# Crystals that contain tin: volume per atom and density of states near the Fermi level

Unnamed-code calculations at the r2SCAN+D3(BJ) level provide the volume per atom and density of states near the Fermi level listed here for 9 crystals that contain tin.

```
crystal    structure  volume per atom (Å³)  DOS within 0.2 eV of the Fermi level (states/eV per atom)
CuSnO2          P4mm                  16.0                                                       0.23
LiZnAuSn       F-43m                  17.0                                                       0.21
NbSnSe2S2       P3m1                  22.6                                                       0.39
VSnS4           C2/m                  20.5                                                       0.31
NbSn2SeS5       P3m1                  22.3                                                       0.28
CuSn4           Ccce                  23.4                                                       0.38
CuSn3O4         Pmm2                  16.9                                                       0.21
Cu3Sn          Fm-3m                  13.7                                                       0.20
InAg6Sn       P4/mmm                  18.2                                                       0.29
```

The largest volume per atom in the table belongs to CuSn4 (23.4 Å³), the smallest to Cu3Sn (13.7 Å³). The table shows a tendency for a higher density of states near the Fermi level to go along with a larger volume per atom.

Not every pair follows this. For CuSnO2, the density of states near the Fermi level is higher than for LiZnAuSn (0.23 states/eV per atom against 0.21 states/eV per atom), but the volume per atom is smaller (16.0 Å³ against 17.0 Å³). A mean volume per atom of 21.8 Å³ is found for the 3 crystals that contain sulfur, against 17.5 Å³ for the others.